**Crystals that contain nitrogen and their effective electron mass and band gap**

This table holds the effective electron mass and band gap of 9 crystals that contain nitrogen. The numbers come from PBEsol calculations run in Quantum ESPRESSO 7.5. Structure relaxation was a separate step. It used another method, PBE. The column with mean atomic mass is not a result of the calculations. It follows directly from the formula.

<table>
<tr><th>crystal</th><th>structure</th><th>mean atomic mass (u)</th><th>electron mass (mₑ)</th><th>band gap (eV)</th></tr>
<tr><td>B4P3N</td><td>P-43m</td><td>19</td><td>0.444</td><td>0.5</td></tr>
<tr><td>B4PN3</td><td>P-43m</td><td>15</td><td>0.350</td><td>1.6</td></tr>
<tr><td>ScN</td><td>P6_3/mmc</td><td>29</td><td>0.351</td><td>0.4</td></tr>
<tr><td>B2PN</td><td>P3m1</td><td>17</td><td>0.411</td><td>0.3</td></tr>
<tr><td>H4NF</td><td>P6_3mc</td><td>6</td><td>0.634</td><td>6.1</td></tr>
<tr><td>InBN2</td><td>P3m1</td><td>38</td><td>0.157</td><td>0.7</td></tr>
<tr><td>YAlN2</td><td>R-3m</td><td>36</td><td>0.315</td><td>0.6</td></tr>
<tr><td>KH2N</td><td>P2_1/m</td><td>14</td><td>0.442</td><td>2.0</td></tr>
<tr><td>Sc2AlInN4</td><td>P3m1</td><td>36</td><td>0.248</td><td>1.6</td></tr>
</table>

H4NF has the largest effective electron mass in the table, with 0.634 mₑ. InBN2 has the smallest effective electron mass, with 0.157 mₑ. As a rule, a larger effective electron mass comes with a lower mean atomic mass. There may be exceptions. Compare B4P3N (effective electron mass 0.444 mₑ, mean atomic mass 19 u) with B4PN3 (effective electron mass 0.350 mₑ, mean atomic mass 15 u). B4P3N has the larger effective electron mass, yet the higher mean atomic mass.